# Mean nearest-neighbour distance and density of crystals of two elements

The calculations cover 9 crystals of two elements. They were run with optB86b-vdW in VASP. The table collects the resulting mean nearest-neighbour distance and density. Unlike the other columns, the mean atomic mass is not computed. It is taken from the formula.

| crystal | structure | mean nearest-neighbour distance (Å) | density (g/cm³) | mean atomic mass (u) |
|---|---|---|---|---|
| Nb2C | CdI2 type | 2.2038 | 7.7 | 66 |
| Cr3B4 | Immm | 1.9243 | 6.0 | 28 |
| Al7Ga | P4/mmm | 2.8434 | 3.2 | 32 |
| SiGe | NiAs type | 2.6319 | 4.6 | 50 |
| ZrSe2 | CdI2 type | 2.6958 | 5.5 | 83 |
| AuSb2 | fluorite | 2.9602 | 9.2 | 147 |
| CsBr | CsCl type | 3.6956 | 4.5 | 106 |
| InSn | NiAs type | 3.0897 | 6.6 | 117 |
| CuBr | zinc blende | 2.4524 | 5.2 | 72 |

The mean nearest-neighbour distance is largest for CsBr (3.6956 Å). It is smallest for Cr3B4 (1.9243 Å). Crystals with a higher mean atomic mass mostly have a larger mean nearest-neighbour distance as well. This is a tendency, not a strict rule.

An exception appears with CuBr and Al7Ga. Of the two, CuBr has the higher mean atomic mass: 72 u versus 32 u. Its mean nearest-neighbour distance, however, is smaller: 2.4524 Å versus 2.8434 Å. We see the same break with AuSb2 and CsBr. For AuSb2, the mean atomic mass is 147 u. For CsBr, it is 106 u. So AuSb2 has the higher mean atomic mass of the two. Still, its mean nearest-neighbour distance is smaller: 2.9602 Å for AuSb2 and 3.6956 Å for CsBr.